Computed bulk modulus and Young's modulus for crystals of space group C222

Here are 11 crystals of space group C222. We calculated their bulk modulus and Young's modulus with MACE-MPA-0, using MACE 0.3.16. Don't count the mean atomic mass as a result. It comes from the formula alone.

```
crystal,bulk modulus (GPa),mean atomic mass (u),Young's modulus (GPa)
TaNb2Ge6,182.9,89,281.09
NbCr2Si6,208.7,41,349.24
Hf2WMoSi8,186.0,72,272.08
ZrGe2SnO8,151.5,40,146.97
NbMo2Si6,248.0,50,398.85
SrLa3Si8,72.9,61,94.06
AlGa2In3As4P2,63.0,73,72.35
Ta2VSi6,226.8,65,382.00
Ta2NbGe6,185.0,99,288.46
HfNbGe2O8,134.5,45,120.16
NbW2Si6,285.4,70,430.45
```

Put the Young's modulus next to the bulk modulus. Mostly, when one goes up, so does the other. The trend isn't perfect. Compare TaNb2Ge6 with Hf2WMoSi8. Young's modulus: 281.09 GPa and 272.08 GPa. Bulk modulus: 182.9 GPa and 186.0 GPa. So TaNb2Ge6 has the higher Young's modulus, but its bulk modulus is lower. Mean Young's modulus: 321.11 GPa for the 6 crystals that contain silicon, 181.81 GPa for the others.